# Band gaps of crystals of space group R3m that contain selenium

Using G0W0@PBEsol in VASP, we calculated the band gaps of 9 crystals of space group R3m that contain selenium, and the results are listed below. Structure relaxation was done separately, with PBE+D3(BJ), ahead of the calculations reported here. The mean atomic mass is not a calculated result. It follows directly from the formula.

| crystal | band gap (eV) | mean atomic mass (u) |
|---|---|---|
| MoSeS | 0.956 | 69.0 |
| WSeS | 1.136 | 98.3 |
| GaSe | 1.683 | 74.3 |
| BiSbTeSe2 | 0.575 | 123.3 |
| Sb2Te2Se | 0.190 | 115.5 |
| BiAsTeSe2 | 0.640 | 113.9 |
| Ga2TeSe | 0.621 | 86.5 |
| In2SeS | 1.131 | 85.2 |
| WMoSe2S2 | 1.058 | 83.6 |

Crystals with a larger band gap tend to have a lower mean atomic mass, though there are exceptions. Exceptions exist. For WSeS, the band gap is 1.136 eV and the mean atomic mass 98.3 u, for MoSeS they are 0.956 eV and 69.0 u, so the band gap of WSeS is larger while its mean atomic mass is higher.

Of all entries, GaSe has the largest band gap at 1.683 eV, and Sb2Te2Se has the smallest band gap at 0.190 eV. Splitting the table, the 4 entries that contain tellurium come out at a mean band gap of 0.506 eV, compared with 1.193 eV for the remainder.